The table lists band gap, electron affinity and ionisation energy for 11 films with (11-20) faces. All values were obtained from PBE+D3(BJ) calculations in VASP. Before the present calculations, each structure was relaxed with r2SCAN.

```
crystal            crystal structure    film  band gap (eV)  electron affinity (eV)  ionisation energy (eV)
Al5SbAs3P(11-20)                 R3m   6.1 Å           0.18                    4.96                     5.1
AlGaInAs3(11-20)                P3m1   6.2 Å           0.45                    4.68                     5.1
GaInAs2(11-20)                   R3m   6.2 Å           0.41                    4.56                     5.0
InN(11-20)                  wurtzite   3.6 Å           1.05                    4.34                     5.4
Al4Sb3As(11-20)                  R3m  10.7 Å           0.61                    4.31                     4.9
Ga2BAs3(11-20)                  P3m1   7.7 Å           0.77                    4.21                     5.0
Hg3TeS2(11-20)                  P3m1   4.4 Å           1.27                    4.07                     5.3
AlGa2InSb4(11-20)                R3m  11.0 Å           0.59                    4.00                     4.6
GaAs(11-20)                 wurtzite   4.1 Å           1.81                    3.69                     5.5
In5Sb2P3(11-20)                  R3m   4.3 Å           1.48                    3.63                     5.1
AlInSbP(11-20)                   R3m   4.3 Å           1.68                    3.62                     5.3
```

We find the smallest electron affinity for AlInSbP(11-20), 3.62 eV, and the largest for Al5SbAs3P(11-20), 4.96 eV. In general, band gap falls as electron affinity rises in this set. For InN(11-20) and AlGa2InSb4(11-20), the trend is reversed: 4.34 eV against 4.00 eV in electron affinity, but 1.05 eV against 0.59 eV in band gap, so the band gap of InN(11-20) is larger. The 6 crystals that contain arsenic have a mean electron affinity of 4.40 eV, the others 3.93 eV.